# Results for crystals that contain silicon: net spin moment per atom and formation energy

Scope: 8 crystals that contain silicon. Quantities: net spin moment per atom and formation energy. Method: PBEsol, run in GPAW. The mean atomic mass is given for reference. It comes from the formula, not from the calculations.

| crystal | structure | mean atomic mass (u) | net moment per atom (μB) | formation energy (eV/atom) |
|---|---|---|---|---|
| Ti2CrSiC4 | P3m1 | 27.98 | 0.24 | 0.051 |
| VSi3 | Pm-3n | 33.80 | 0.31 | -0.051 |
| Fe2Co5Ni2Si | P4/mmm | 55.18 | 1.20 | -0.092 |
| Fe2Co6NiSi3 | I4/mmm | 50.69 | 1.01 | -0.377 |
| CoSi | Pmmn | 43.51 | 0.19 | -0.508 |
| Al3CoNi4Si2 | Amm2 | 43.08 | 0.03 | -0.600 |
| NiSiBi2O6 | R3 | 60.07 | 0.20 | -1.529 |
| ZnCoSiO4 | Imma | 30.91 | 0.00 | -1.677 |

- The formation energy is highest for Ti2CrSiC4, at 0.051 eV/atom, and lowest for ZnCoSiO4, at -1.677 eV/atom.
- Sorting by formation energy shows a tendency: a higher formation energy is usually paired with a larger net spin moment per atom.
- The tendency does not hold for Ti2CrSiC4 and Fe2Co5Ni2Si. Although Ti2CrSiC4 has the higher formation energy, 0.051 eV/atom against -0.092 eV/atom, its net spin moment per atom of 0.24 μB is smaller than the 1.20 μB of Fe2Co5Ni2Si.

These calculations do not show whether all of these crystals can be made. Some exist only on paper.